## Maximum atomic spin moments of crystals of space group P-6m2

We calculated the maximum atomic spin moments of 12 crystals of space group P-6m2 with LDA in SIESTA. The results are collected in the table below. All structures had first been relaxed with PBEsol. The properties were then calculated with another method. The column with the mean atomic mass was not calculated. It is obtained from the formula of each crystal.

| crystal | max. spin moment of an atom (μB) | mean atomic mass (u) |
|---|---|---|
| Co3Pt2Re3 | 0.7 | 140.70 |
| Fe4HgPb | 2.6 | 105.19 |
| Co2Pt2SiGe | 0.4 | 101.46 |
| In3Co4Au | 1.8 | 97.15 |
| CoNiRu2 | 0.8 | 79.94 |
| Co2Pd2SiGe | 0.3 | 71.90 |
| FeCo2Pd | 2.4 | 70.03 |
| Co3Rh | 1.5 | 69.93 |
| Mn3Fe3Ge2 | 1.6 | 59.70 |
| FeCo2Ni | 2.0 | 58.10 |
| Co2Ni2SiGe | 0.0 | 55.99 |
| FeCN2 | 3.2 | 23.97 |

The largest maximum atomic spin moment in the table belongs to FeCN2 (3.2 μB), and the smallest to Co2Ni2SiGe (0.0 μB). Knowing the mean atomic mass of a crystal in this table does not tell us much about its maximum atomic spin moment. Consider the series Co2Ni2SiGe 0.0 μB, Co2Pd2SiGe 0.3 μB, Co2Pt2SiGe 0.4 μB. One element is replaced by the next one down the same group, and each time the maximum atomic spin moment increases.